Survey of elastic constant C44, shear modulus and transverse speed of sound in crystals of two elements

Using UPET 0.3.1 with PET-OMat-S, we computed the elastic constant C44, shear modulus and transverse speed of sound for a set of 7 crystals of two elements, listed in the table that follows. Mean atomic masses are included for reference. They come from the formulas, not from the calculations.

| crystal | C44 (GPa) | mean atomic mass (u) | shear modulus (GPa) | transverse speed of sound (km/s) |
|---|---|---|---|---|
| CeO2 (fluorite) | 48.95 | 57.37 | 70.93 | 3.18 |
| TiMo3 (Pm-3n) | 66.46 | 83.93 | 88.70 | 3.19 |
| Nb5P6 (P6_3/mcm) | 77.01 | 59.12 | 54.35 | 3.09 |
| TaCu (CsCl type) | 72.28 | 122.25 | 25.21 | 1.37 |
| LaS (rock salt) | 14.46 | 85.48 | 30.85 | 2.35 |
| Hf3N4 (Fd-3m) | 105.67 | 84.50 | 79.04 | 2.74 |
| Ag2O (CdI2 type) | 41.81 | 77.25 | 27.08 | 1.76 |

Crystals with a higher transverse speed of sound mostly have a higher shear modulus as well, though the trend is not strict. Compare CeO2 with Hf3N4: the transverse speed of sound is higher for CeO2 (3.18 km/s against 2.74 km/s), while the shear modulus is lower (70.93 GPa against 79.04 GPa).